### Table of Young's modulus, elastic constant C11, lattice parameter a and formation energy for crystals of space group P3m1

The table lists Young's modulus, elastic constant C11, lattice parameter a and formation energy for 9 crystals of space group P3m1. All values were calculated with PBEsol in ABINIT.

| crystal | Young's modulus (GPa) | C11 (GPa) | a (Å) | formation energy (eV/atom) |
|---|---|---|---|---|
| GaBSbP | 158 | 192 | 3.740 | −0.0202 |
| Zn3CdSeS3 | 74 | 107 | 3.908 | −0.7155 |
| AlGaInN3 | 212 | 298 | 3.262 | −0.6324 |
| Zn3HgSeS3 | 72 | 103 | 3.914 | −0.5988 |
| Al2BAs2P | 130 | 156 | 3.745 | −0.1728 |
| YGaN2 | 102 | 187 | 3.522 | −0.9414 |
| GaBP2 | 196 | 218 | 3.488 | −0.1525 |
| In6SbP5 | 71 | 99 | 4.221 | −0.1433 |
| Ga6SbP5 | 106 | 132 | 3.912 | −0.3029 |

A higher elastic constant C11 goes with a higher Young's modulus in most cases here. Not every pair fits. For YGaN2 the elastic constant C11 is 187 GPa, for Al2BAs2P it is 156 GPa, so YGaN2 has the higher elastic constant C11. Its Young's modulus, 102 GPa, is still lower than that of Al2BAs2P, 130 GPa. The 5 crystals that contain gallium have a mean Young's modulus of 155 GPa. The rest average 87 GPa.